We calculated the distance to the site's neighbours, change in volume per atom and gap between filled and empty levels of 18 point defects in crystals that contain yttrium with r2SCAN+rVV10, using the unnamed code. The results are summarized in the table.

<table>
<tr><th>crystal</th><th>crystal structure</th><th>defect</th><th>mean distance to neighbours (Å)</th><th>change in volume (%)</th><th>gap between filled and empty levels (eV)</th></tr>
<tr><td>YGa2N3</td><td>P3m1</td><td>Al-doped, cell of 24 atoms</td><td>1.9472</td><td>−0.7</td><td>1.806</td></tr>
<tr><td>YVO4</td><td>I4_1/a</td><td>Se-doped, cell of 24 atoms</td><td>2.2671</td><td>6.2</td><td>1.500</td></tr>
<tr><td>BaYCuS3</td><td>Cmcm</td><td>Ag-doped, cell of 36 atoms</td><td>2.5185</td><td>0.9</td><td>1.427</td></tr>
<tr><td>YAlO3</td><td>Pnma</td><td>4.17% P</td><td>2.2097</td><td>4.4</td><td>1.052</td></tr>
<tr><td>YScSi2O7</td><td>C2</td><td>Ga-doped, cell of 33 atoms</td><td>1.8187</td><td>2.0</td><td>0.488</td></tr>
<tr><td>Y3BiO3</td><td>C2/m</td><td>Se-doped, cell of 28 atoms</td><td>2.7446</td><td>4.3</td><td>0.430</td></tr>
<tr><td>Y2O3</td><td>Ia-3</td><td>Pb-doped, cell of 40 atoms</td><td>2.3642</td><td>0.7</td><td>0.337</td></tr>
<tr><td>YTaO4</td><td>C2/c</td><td>Zr-doped, cell of 24 atoms</td><td>2.2389</td><td>−2.4</td><td>0.071</td></tr>
<tr><td>YCuO2</td><td>R-3m</td><td>Cd-doped, cell of 28 atoms</td><td>2.1921</td><td>1.0</td><td>0.046</td></tr>
<tr><td>YSc4AlN6</td><td>C2</td><td>4.17% C</td><td>2.2685</td><td>0.5</td><td>0.000</td></tr>
<tr><td>LuYGa2O6</td><td>Imm2</td><td>8.33% Cl</td><td>2.4819</td><td>11.3</td><td>0.000</td></tr>
<tr><td>LaYO3</td><td>R32</td><td>Ba-doped, cell of 30 atoms</td><td>2.6854</td><td>2.6</td><td>0.000</td></tr>
<tr><td>YSc2Al2N5</td><td>R3m</td><td>6.67% C</td><td>2.3112</td><td>0.8</td><td>0.000</td></tr>
<tr><td>YGaO3</td><td>Pnma</td><td>Ge-doped, cell of 40 atoms</td><td>2.0112</td><td>1.2</td><td>0.000</td></tr>
<tr><td>SrYCuSe3</td><td>Cmcm</td><td>Zn-doped, cell of 36 atoms</td><td>2.4495</td><td>0.5</td><td>0.000</td></tr>
<tr><td>YScInN3</td><td>Imm2</td><td>Ti-doped, cell of 54 atoms</td><td>2.2236</td><td>−0.9</td><td>0.000</td></tr>
<tr><td>YScPt2Bi2</td><td>P-4m2</td><td>Sn-doped, cell of 24 atoms</td><td>2.7403</td><td>−0.6</td><td>0.000</td></tr>
<tr><td>YAl3B4O12</td><td>R32</td><td>Zn-doped, cell of 40 atoms</td><td>2.0233</td><td>2.0</td><td>0.000</td></tr>
</table>

Across these entries, the gap between filled and empty levels and the change in volume per atom vary without an evident pattern between them. On average, the change in volume per atom is 3.0 % for the 11 crystals that contain oxygen, and 0.1 % for the rest.